For 11 crystals that contain oxygen we compute the band gap and effective electron mass with rev-vdW-DF2 in Quantum ESPRESSO 7.5. The table gives the values.

| crystal | structure | band gap (eV) | electron mass (mₑ) |
|---|---|---|---|
| Tl4O3 | P2_1/m | 0.708 | 0.3 |
| CrMo3O12 | Pm | 1.088 | 1.4 |
| WMo3O12 | Pm | 1.351 | 0.9 |
| Mg2ZnSn3O6 | Pm | 1.412 | 0.6 |
| Hg2MoO4 | C2/c | 1.568 | 0.6 |
| ZrSO | P3m1 | 1.619 | 1.3 |
| LaNbPb2O6 | Pmm2 | 1.785 | 0.4 |
| Ge2O3 | Cmcm | 2.300 | 0.8 |
| SnPb5O8 | P-1 | 2.340 | 1.2 |
| ScTaPb2O6 | Pmm2 | 2.547 | 0.3 |
| Pb3SO6 | Cmcm | 2.626 | 0.8 |

The largest value of the band gap belongs to Pb3SO6 (2.626 eV) and the smallest to Tl4O3 (0.708 eV). We find no clear connection between the band gap and the effective electron mass here. The mean band gap is 2.325 eV among the 4 crystals that contain lead and 1.435 eV among the others.